Calculated work function and surface energy of films that contain palladium

The table covers 13 films that contain palladium. Their work function and surface energy were obtained from calculations with PBE in GPAW 26.7.0.

```json
[
  {"crystal": "HfPd3(0001)", "crystal structure": "P6_3/mmc", "film": "11.6 Å", "work function (eV)": 4.880, "surface energy (J/m²)": 1.6},
  {"crystal": "PdSi(100)", "crystal structure": "P4/nmm", "film": "13.6 Å", "work function (eV)": 4.712, "surface energy (J/m²)": 1.1},
  {"crystal": "PdPtGe2(010)", "crystal structure": "Pmc2_1", "film": "12.5 Å", "work function (eV)": 4.705, "surface energy (J/m²)": 1.5},
  {"crystal": "ZnPd2(010)", "crystal structure": "Pnma", "film": "8.4 Å", "work function (eV)": 4.627, "surface energy (J/m²)": 1.3},
  {"crystal": "NiPdSi2(010)", "crystal structure": "P2_1/m", "film": "3.4 Å", "work function (eV)": 4.568, "surface energy (J/m²)": 1.4},
  {"crystal": "PdGe(001)", "crystal structure": "Pnma", "film": "6.3 Å", "work function (eV)": 4.359, "surface energy (J/m²)": 1.2},
  {"crystal": "HfPd2(110)", "crystal structure": "I4/mmm", "film": "9.7 Å", "work function (eV)": 4.277, "surface energy (J/m²)": 1.5},
  {"crystal": "Al3Pd2(0001)", "crystal structure": "P-3m1", "film": "20.9 Å", "work function (eV)": 4.232, "surface energy (J/m²)": 1.4},
  {"crystal": "CaPd2As2(100)", "crystal structure": "I4/mmm", "film": "4.4 Å", "work function (eV)": 4.198, "surface energy (J/m²)": 0.7},
  {"crystal": "TiAlPdAs(100)", "crystal structure": "Pmn2_1", "film": "3.6 Å", "work function (eV)": 4.189, "surface energy (J/m²)": 1.1},
  {"crystal": "MgPd(110)", "crystal structure": "CsCl type", "film": "6.8 Å", "work function (eV)": 4.082, "surface energy (J/m²)": 1.1},
  {"crystal": "LiPd2Sn(110)", "crystal structure": "Heusler", "film": "6.7 Å", "work function (eV)": 4.070, "surface energy (J/m²)": 0.9},
  {"crystal": "PdPb2(101)", "crystal structure": "I4/mcm", "film": "11.3 Å", "work function (eV)": 3.991, "surface energy (J/m²)": 0.5}
]
```

HfPd3(0001) has the highest surface energy in the table (1.6 J/m²), and PdPb2(101) has the lowest surface energy (0.5 J/m²). Crystals with a higher surface energy tend to have a larger work function as well. Compare HfPd2(110) and PdSi(100): surface energy 1.5 J/m² and 1.1 J/m², work function 4.277 eV and 4.712 eV. Despite the higher surface energy, HfPd2(110) has the smaller work function.